Computed density, density of states near the Fermi level and mean nearest-neighbour distance for a set of crystals of space group P6_3/mmc that contain gold

The table below lists the density, density of states near the Fermi level and mean nearest-neighbour distance of 6 crystals of space group P6_3/mmc that contain gold. All values were calculated with PBE in Quantum ESPRESSO 7.5.

| crystal | density (g/cm³) | DOS within 0.2 eV of the Fermi level (states/eV per atom) | mean nearest-neighbour distance (Å) |
|---|---|---|---|
| Mg3Au | 5.5 | 0.3 | 2.76 |
| ScAu3 | 14.3 | 0.5 | 2.95 |
| Au | 18.2 | 0.3 | 2.91 |
| InNiAu | 11.9 | 0.6 | 2.71 |
| AuPbO2 | 9.5 | 0.4 | 2.10 |
| InAu2 | 14.3 | 0.3 | 2.83 |

The lowest density in this set, 5.5 g/cm³, belongs to Mg3Au, and the highest density, 18.2 g/cm³, belongs to Au. It can be seen that mean nearest-neighbour distance and density mostly rise together: the crystals with a larger mean nearest-neighbour distance usually have a higher density. The trend does not hold everywhere. Compared with InNiAu, Mg3Au has a larger mean nearest-neighbour distance (2.76 Å against 2.71 Å), but its density is lower (5.5 g/cm³ against 11.9 g/cm³).